**Crystals that contain cobalt compared by Fermi velocity and maximum atomic spin moment**

Here we compare 14 crystals that contain cobalt by their Fermi velocity and maximum atomic spin moment. All values come from calculations with WC in SIESTA. Before these calculations, the crystal structures were relaxed with PBE.

\begin{tabular}{lrrr}
\hline
crystal & structure & mean Fermi velocity (×10⁵ m/s) & max. spin moment of an atom (μB) \\
\hline
CoAg & WC type & 3.04 & 1.791 \\
AlCoNi & P3m1 & 2.17 & 1.208 \\
FeCoNiRe & Pmmm & 2.29 & 0.811 \\
VCo2Si & Heusler & 1.85 & 0.977 \\
AlCo & R-3m & 3.28 & 0.701 \\
FeCoCuPb & F-43m & 4.29 & 2.965 \\
FeCoAgPb & F-43m & 2.81 & 3.072 \\
CoRe2Si & F-43m & 2.91 & 1.409 \\
TaCo2Cu & P4/mmm & 1.75 & 0.000 \\
MnCo3 & P2/m & 2.46 & 2.948 \\
CoSn & NiAs type & 4.43 & 0.815 \\
FeCo & CsCl type & 3.66 & 2.799 \\
FeCoNiPb & F-43m & 2.03 & 3.018 \\
VCo2Pb & Heusler & 1.45 & 0.973 \\
\hline
\end{tabular}

We find no clear pattern between the maximum atomic spin moment and the Fermi velocity in these crystals. The 5 crystals that contain iron have a mean maximum atomic spin moment of 2.533 μB, the others a mean of 1.202 μB. A similar maximum atomic spin moment, 0.811 μB for FeCoNiRe and 0.815 μB for CoSn, does not bring a similar Fermi velocity. The values are 2.29 ×10⁵ m/s and 4.43 ×10⁵ m/s. Of all entries, FeCoAgPb has the largest maximum atomic spin moment, at 3.072 μB, and TaCo2Cu the smallest maximum atomic spin moment, at 0.000 μB.